## Calculated volume per atom and density for crystals that contain phosphorus

Here you will find calculated values of the volume per atom and density for 12 crystals that contain phosphorus. The calculations were done with PBE in VASP 6.6.1. Unlike the other columns, the mean atomic mass was not calculated but taken from the formula of each crystal.

```
crystal,volume per atom (Å³),density (g/cm³),mean atomic mass (u)
IrP (rock salt),15.0,12.4,112
Ga5InP6 (Pmmm),17.9,5.0,54
InP3 (I4/mmm),18.9,4.6,52
GeSnP6 (R3m),20.1,3.9,47
AlGa2P3 (Cm),20.9,3.4,43
LiGe2P3 (P-4m2),16.6,4.1,41
Sc3AlP (P-6m2),21.9,2.9,39
Ca2P (Pm),29.9,2.1,37
GaBPN (P4/mmm),11.3,4.6,31
P2S (P4_2/nmc),17.0,3.1,31
NaP2 (C2/m),20.8,2.3,28
Al5BP6 (P3m1),19.4,2.4,28
```

As a general tendency, the mean atomic mass is higher where the density is higher. GaBPN and AlGa2P3 go against this tendency. The density of GaBPN (4.6 g/cm³) is higher than that of AlGa2P3 (3.4 g/cm³), yet its mean atomic mass (31 u) is lower than the mean atomic mass of AlGa2P3 (43 u).

Compared with GaBPN, the crystal AlGa2P3 has heavier atoms but still a lower density. The larger volume per atom explains this: 20.9 Å³ for AlGa2P3 and 11.3 Å³ for GaBPN. Al5BP6 and Ca2P also go against the tendency. Of the two, Al5BP6 has the higher density (2.4 g/cm³ versus 2.1 g/cm³), and still its mean atomic mass is lower, with 28 u for Al5BP6 against 37 u for Ca2P. Ca2P is less dense than Al5BP6 even though its atoms are heavier. The reason is that they take up more room, with a volume per atom of 29.9 Å³ against 19.4 Å³. Of all crystals in the table, IrP has the highest density (12.4 g/cm³) and Ca2P the lowest (2.1 g/cm³).